**Table of minimum direct gap, ionisation energy and mean nearest-neighbour distance for films with (10-10) faces**

Below are minimum direct gap, ionisation energy and mean nearest-neighbour distance of 13 films with (10-10) faces. All values were calculated in VASP with PBEsol.

```
crystal            crystal structure                    film  minimum direct gap (eV)  ionisation energy (eV)  mean nearest-neighbour distance (Å)
MgPb3S4(10-10)                  R-3m                   3.5 Å                      0.2                     4.3                               2.5608
GaSb(10-10)                        –  8 Å, Sb at the surface                      0.6                     4.6                               2.6124
HgTe(10-10)                   P3_121                  10.4 Å                      0.3                     4.9                               2.7398
GaP(10-10)                  wurtzite                  10.0 Å                      1.4                     5.2                               2.3110
Al6SbAs5(10-10)                 P31m                   6.1 Å                      1.0                     5.3                               2.4498
HgSe(10-10)                 wurtzite                   7.5 Å                      0.5                     5.3                               2.5893
AlIn5N6(10-10)                  P31m                  15.6 Å                      0.5                     5.4                               2.0300
AlAs(10-10)                 wurtzite                   6.9 Å                      1.7                     5.4                               2.4094
AlGa5N6(10-10)                  P31m                   4.8 Å                      1.4                     5.6                               1.8595
Al5GaN6(10-10)                  P31m                   9.4 Å                      2.8                     5.9                               1.8488
ScAl2GaO6(10-10)               P-3m1                  10.9 Å                      2.4                     6.1                               1.8756
MgZn3Cd2S6(10-10)               P31m                  11.7 Å                      2.2                     6.2                               2.3348
GaInS3(10-10)                    R32                   5.5 Å                      1.9                     6.4                               2.2969
```

In most cases a crystal with a larger mean nearest-neighbour distance has a lower ionisation energy. Compared with AlIn5N6(10-10), MgZn3Cd2S6(10-10) has the larger mean nearest-neighbour distance (2.3348 Å against 2.0300 Å), yet its ionisation energy of 6.2 eV is higher than the 5.4 eV of AlIn5N6(10-10). The mean nearest-neighbour distance hardly separates GaP(10-10) (2.3110 Å) from GaInS3(10-10) (2.2969 Å), while the ionisation energy does, at 5.2 eV and 6.4 eV.